A comparison of net spin moment per atom and degree of spin polarisation near the Fermi level in crystals that contain nickel

In the following table, 8 crystals that contain nickel are compared by their net spin moment per atom and degree of spin polarisation near the Fermi level. These values come from calculations with r2SCAN in the unnamed code. Before these calculations, the crystal structures were relaxed with PBEsol, which is another method. It should be said that the mean atomic mass is taken from the formula and not from the calculations.

| crystal | structure | net moment per atom (μB) | degree of spin polarisation (%) | mean atomic mass (u) |
|---|---|---|---|---|
| ZrHfCo4Ni4 | Cmmm | 0.72 | 51.38 | 74 |
| Cd2Co3Ni3N2 | Pmmm | 0.48 | 52.05 | 61 |
| MnFeCo4Ni2 | P3m1 | 1.80 | 53.05 | 58 |
| AlCo3Ni4 | P2/m | 0.90 | 63.19 | 55 |
| FeCo2NiB2 | Cm | 0.89 | 66.81 | 42 |
| Fe2CoNi2 | R-3m | 1.74 | 67.25 | 58 |
| Ba2CrNiO6 | P4/mmm | 0.20 | 69.12 | 48 |
| CoNi6Pt | P4/mmm | 0.85 | 69.22 | 76 |

Of the crystals in the table, MnFeCo4Ni2 has the largest net spin moment per atom, at 1.80 μB, and Ba2CrNiO6 has the smallest net spin moment per atom, at 0.20 μB. In this table, there is no clear relation between the mean atomic mass and the net spin moment per atom. The 3 crystals that contain iron have a mean net spin moment per atom of 1.48 μB, while the others have a mean net spin moment per atom of 0.63 μB.